Table of isotopically pure lattice thermal conductivity at 300 K and lattice parameter a for crystals of space group Pmn2_1

Listed here are isotopically pure lattice thermal conductivity at 300 K and lattice parameter a for 7 crystals of space group Pmn2_1. They were obtained from calculations with UPET at the PET-OMAD-S level.

\begin{tabular}{lrr}
\hline
crystal & lattice thermal conductivity at 300 K, single isotopes (W/(m K)) & a (Å) \\
\hline
InAlSb2 & 8.00 & 4.45 \\
ZnHgSe2 & 1.17 & 4.13 \\
AlInP2 & 25.03 & 4.00 \\
ZnBeSe2 & 18.57 & 3.79 \\
Al2PN & 29.71 & 3.40 \\
InAlN2 & 58.85 & 3.29 \\
B2PN & 94.18 & 2.84 \\
\hline
\end{tabular}

In general, the isotopically pure lattice thermal conductivity at 300 K is lower where the lattice parameter a is larger. The relation is a tendency, not a rule. The tendency does not hold for InAlSb2 compared with ZnHgSe2. With a larger lattice parameter a (4.45 Å, against 4.13 Å for ZnHgSe2), InAlSb2 has a higher isotopically pure lattice thermal conductivity at 300 K, 8.00 W/(m K) against 1.17 W/(m K). The mean isotopically pure lattice thermal conductivity at 300 K is 60.91 W/(m K) over the 3 crystals that contain nitrogen and 13.19 W/(m K) over all other entries. In this table the isotopically pure lattice thermal conductivity at 300 K is highest for B2PN and lowest for ZnHgSe2, with values of 94.18 W/(m K) and 1.17 W/(m K).